## The minimum direct gap, ionisation energy, surface energy and electron affinity of films that contain iodine

Here the calculated minimum direct gap, ionisation energy, surface energy and electron affinity are shown for 10 films that contain iodine. The values come from r2SCAN calculations carried out in GPAW.

| crystal | crystal structure | film | minimum direct gap (eV) | ionisation energy (eV) | surface energy (J/m²) | electron affinity (eV) |
|---|---|---|---|---|---|---|
| CsBaI3(100) | Pnma | 9.1 Å | 4.2 | 6.2 | 0.122 | 2.1 |
| Ca3H2I4(100) | I4/mmm | 8.9 Å | 3.8 | 6.6 | 0.144 | 2.8 |
| InI(100) | Cmcm | 4.7 Å | 2.4 | 5.6 | 0.116 | 3.2 |
| Cs2ZrI6(111) | Fm-3m | 13.3 Å | 2.3 | 5.9 | 0.062 | 3.7 |
| Cd2PI(11-20) | P3m1 | 6.5 Å | 1.8 | 5.5 | 0.295 | 3.7 |
| Cd2P3I(001) | C2/c | 3.7 Å | 1.6 | 5.0 | 0.416 | 3.5 |
| AuTeI(001) | P2_1/c | 14.3 Å | 1.1 | 6.1 | 0.192 | 5.0 |
| Rb2PtI6(111) | Fm-3m | 12.9 Å | 0.9 | 5.7 | 0.073 | 4.9 |
| RbAuI3(100) | C2/m | 17.6 Å | 0.8 | 5.3 | 0.129 | 4.6 |
| Au4IN(100) | I-4m2 | 3.6 Å | 0.2 | 4.5 | 0.494 | 4.3 |

The largest minimum direct gap in the table belongs to CsBaI3(100) (4.2 eV), and the smallest to Au4IN(100) (0.2 eV). As a general tendency, the minimum direct gap and the electron affinity move in opposite directions: crystals whose minimum direct gap is larger usually have a smaller electron affinity. Au4IN(100) and AuTeI(001) are one counterexample. The minimum direct gap of AuTeI(001) (1.1 eV) is larger than that of Au4IN(100) (0.2 eV), but the electron affinity of AuTeI(001) (5.0 eV) is larger than that of Au4IN(100) (4.3 eV).